### Calculated volume per atom and density of states near the Fermi level for crystals of space group P4/mmm

We look at 13 crystals of space group P4/mmm. Their volume per atom and density of states near the Fermi level were calculated with PBEsol. The code was CP2K 2026.2.

```
crystal    volume per atom (Å³)  DOS within 0.2 eV of the Fermi level (states/eV per atom)
Ca2SnPBr3                  29.3                                                      0.106
Sr2NbSnO6                  13.9                                                      0.246
ZnNiCu2                    11.5                                                      0.276
Li3SeS2                    15.5                                                      0.293
LiPb                       22.7                                                      0.345
MnPd                       14.6                                                      0.359
AlAg                       16.6                                                      0.368
Al4CuRu                    16.5                                                      0.463
HfNbW2Mo4                  16.1                                                      0.563
TiAl5Cu                    15.8                                                      0.579
Al3NiRu2                   12.8                                                      0.600
Y2Sc2O                     21.0                                                      1.059
CoPt                       13.1                                                      1.092
```

In this table, density of states near the Fermi level and volume per atom show no clear relation. The largest volume per atom in the table belongs to Ca2SnPBr3. The smallest belongs to ZnNiCu2.